## Computed lattice parameter a, degree of spin polarisation near the Fermi level and density for crystals of space group R3m

Here are 12 crystals of space group R3m, each with its lattice parameter a, degree of spin polarisation near the Fermi level and density. The numbers come from calculations with rev-vdW-DF2, run in VASP.

| crystal | a (Å) | degree of spin polarisation (%) | density (g/cm³) |
|---|---|---|---|
| MnNiTe2 | 3.933 | 32.67 | 6.625 |
| MnNiSe2 | 3.810 | 46.25 | 5.750 |
| MnGa2S4 | 3.668 | 5.06 | 3.777 |
| MnNiS2 | 3.652 | 1.70 | 4.370 |
| ZnFePBr | 3.548 | 58.01 | 5.500 |
| VGe2Bi | 3.545 | 4.27 | 7.777 |
| MnSnS3 | 3.540 | 64.64 | 4.465 |
| FeSnS3 | 3.528 | 60.52 | 4.809 |
| VSe2 | 3.322 | 20.47 | 5.897 |
| ReMoSe4 | 3.317 | 15.32 | 8.124 |
| MnInPCl | 3.289 | 52.57 | 4.897 |
| Co2NF | 2.996 | 1.68 | 5.690 |

Sorting the crystals by degree of spin polarisation near the Fermi level does not sort them by density in any recognisable way. The degree of spin polarisation near the Fermi level spans a range from 1.68 % for Co2NF to 64.64 % for MnSnS3.